Volume per atom, formation energy and density for a set of crystals that contain silicon

We calculated the volume per atom, formation energy and density for 10 crystals that contain silicon and collected the results in the table below. The method was r2SCAN, and the program was the unnamed code. Unlike the other columns, the mean atomic mass needed no calculation. We worked it out from the formula.

| crystal | volume per atom (Å³) | formation energy (eV/atom) | mean atomic mass (u) | density (g/cm³) |
|---|---|---|---|---|
| InSiPb (P6_3/mmc) | 24.70 | 0.44 | 116.70 | 7.8 |
| SiGe5Sn2 (R3m) | 25.42 | 0.08 | 78.58 | 5.1 |
| Ti2NiPtSi2 (Pmn2_1) | 13.90 | −0.97 | 67.61 | 8.1 |
| VW2Si6 (C2/m) | 13.15 | −0.35 | 65.24 | 8.2 |
| Zr2Ti2SiGe (P4mm) | 18.18 | −0.48 | 63.15 | 5.8 |
| Zr3TiSi4Ge4 (C222) | 16.75 | −0.49 | 60.37 | 6.0 |
| SiSn2PbO8 (P2) | 11.14 | −1.77 | 50.06 | 7.5 |
| Ni4Si3Ge (P2_1) | 11.53 | −0.28 | 48.96 | 7.1 |
| CoNi3Si4 (Pm) | 11.80 | −0.47 | 43.42 | 6.1 |
| CoNiSi4 (C2/m) | 12.64 | −0.43 | 38.33 | 5.0 |

Looking down the volume per atom column, we found the largest value for SiGe5Sn2 (25.42 Å³) and the smallest for SiSn2PbO8 (11.14 Å³). When we sorted the crystals by mean atomic mass, the volume per atom mostly rose along with it: where the mean atomic mass was higher, the volume per atom was usually larger too. Not all crystals followed this. Compared with CoNiSi4, SiSn2PbO8 had a higher mean atomic mass, 50.06 u against 38.33 u, and still a smaller volume per atom, 11.14 Å³ against 12.64 Å³. Likewise, Ti2NiPtSi2 had a higher mean atomic mass than Zr2Ti2SiGe (67.61 u versus 63.15 u). Its volume per atom, however, was smaller: we obtained 13.90 Å³ for Ti2NiPtSi2 and 18.18 Å³ for Zr2Ti2SiGe. Averaged over the 4 crystals that contain nickel, the volume per atom was 12.47 Å³. Averaged over the others, it was 18.22 Å³.